Calculation setup: r2SCAN, code VASP. The table gives maximum atomic spin moments for 15 crystals that contain oxygen. Structures were not relaxed at this level but taken from a PBE+U relaxation. The mean atomic mass is not a calculated result. It follows directly from the formula.

<table>
<tr><th>crystal</th><th>structure</th><th>mean atomic mass (u)</th><th>max. spin moment of an atom (μB)</th></tr>
<tr><td>RbVGe3O8</td><td>Cm</td><td>37</td><td>1.77</td></tr>
<tr><td>Mn3NiSiO7</td><td>P6_3</td><td>30</td><td>4.17</td></tr>
<tr><td>RbKVO3</td><td>Cmcm</td><td>37</td><td>1.05</td></tr>
<tr><td>Li2Mn3AsO8</td><td>C2/m</td><td>27</td><td>3.74</td></tr>
<tr><td>Mn3CdTeO8</td><td>Fdd2</td><td>41</td><td>4.46</td></tr>
<tr><td>NbVMnO6</td><td>R3</td><td>33</td><td>4.58</td></tr>
<tr><td>MgNiSiO4</td><td>Pnma</td><td>25</td><td>1.70</td></tr>
<tr><td>Rb2Ni2Ge2O7</td><td>P-31m</td><td>42</td><td>1.70</td></tr>
<tr><td>Nb2Fe2Hg2O9</td><td>P-3c1</td><td>56</td><td>4.08</td></tr>
<tr><td>V2Cd3O8</td><td>Pmc2_1</td><td>44</td><td>0.00</td></tr>
<tr><td>MnCr2NiO6</td><td>R3</td><td>31</td><td>3.27</td></tr>
<tr><td>MnTlAgO3</td><td>Pnma</td><td>69</td><td>2.94</td></tr>
<tr><td>MnZn2O4</td><td>P4_122</td><td>36</td><td>2.94</td></tr>
<tr><td>SrVB2O6</td><td>R-3</td><td>26</td><td>1.02</td></tr>
<tr><td>KMn2Se2O10</td><td>C2/m</td><td>31</td><td>3.63</td></tr>
</table>

There is no discernible trend of mean atomic mass with maximum atomic spin moment among these entries. Maximum atomic spin moment ranges from 0.00 μB for V2Cd3O8 to 4.58 μB for NbVMnO6. For the 8 entries that contain manganese, the average maximum atomic spin moment comes to 3.72 μB, and for the remainder to 1.62 μB.